Listed below are 11 crystals of space group Cmm2 with their mean nearest-neighbour distance and maximum zone-centre phonon frequency without LO shift, calculated in MACE 0.3.16 at the MACE-MPA-0 level.

| crystal | mean nearest-neighbour distance (Å) | max. phonon at Γ, no LO shift (cm⁻¹) |
|---|---|---|
| Hf2NbIrO8 | 2.04 | 699.59 |
| TaAu3Te2S2 | 2.50 | 325.46 |
| SiGeSn2S8 | 2.35 | 350.69 |
| NbIr2RuO8 | 2.00 | 687.71 |
| Ta2NbW3 | 2.77 | 189.02 |
| Hf2TaIrO8 | 2.03 | 732.88 |
| BaZrAg2Te4 | 2.85 | 219.30 |
| Zr2V3W4Mo | 2.65 | 244.92 |
| HfSi2GeO8 | 1.83 | 894.23 |
| Hf2VRuO8 | 2.00 | 695.49 |
| Hf2VIrO8 | 2.00 | 705.40 |

The mean nearest-neighbour distance ranges from 1.83 Å for HfSi2GeO8 to 2.85 Å for BaZrAg2Te4. As a tendency, the crystals with the larger mean nearest-neighbour distances have the lower maximum zone-centre phonon frequencies without LO shift. Compared with NbIr2RuO8, Hf2NbIrO8 has a larger mean nearest-neighbour distance (2.04 Å against 2.00 Å) but a maximum zone-centre phonon frequency without LO shift that is higher (699.59 cm⁻¹ against 687.71 cm⁻¹). This pair runs against the tendency. A further exception concerns Hf2TaIrO8 and Hf2VRuO8: Hf2TaIrO8 has the larger mean nearest-neighbour distance (2.03 Å against 2.00 Å), yet its maximum zone-centre phonon frequency without LO shift is higher (732.88 cm⁻¹ against 695.49 cm⁻¹). Along Hf2VIrO8 2.00 Å, Hf2NbIrO8 2.04 Å, Hf2TaIrO8 2.03 Å, where only one element changes down its group, the mean nearest-neighbour distance shows no steady trend.